The table below collects the density, band gap and lattice parameter a of 12 crystals of space group P31m, all of which were calculated at the HSE06 level with the unnamed code.

```
crystal      density (g/cm³)  band gap (eV)  a (Å)
LiAl3Ag2Te6              5.5            0.8   7.02
Li2Al3AgTe6              5.0            1.0   7.02
Ga6As5N                  5.5            0.5   6.69
Si6Ge5C                  4.0            0.7   6.51
Sc6AsN5                  3.6            2.7   6.34
AlGa2Ag3S6               5.0            2.1   6.16
Al2GaAg3S6               4.8            2.5   6.13
Hf5NbC3                 11.7            0.0   5.64
Si6GeC5                  3.6            2.3   5.55
Ta5NbC3                 13.9            0.0   5.38
Ti5NbC3                  5.2            0.0   5.28
NbV5C3                   6.4            0.0   5.03
```

In most of these crystals a larger band gap is matched by a lower density, although this holds as a tendency rather than a rule. One departure from the trend concerns AlGa2Ag3S6 and Si6Ge5C. Although the band gap of AlGa2Ag3S6 is larger, at 2.1 eV compared with 0.7 eV, its density is higher, 5.0 g/cm³ against 4.0 g/cm³.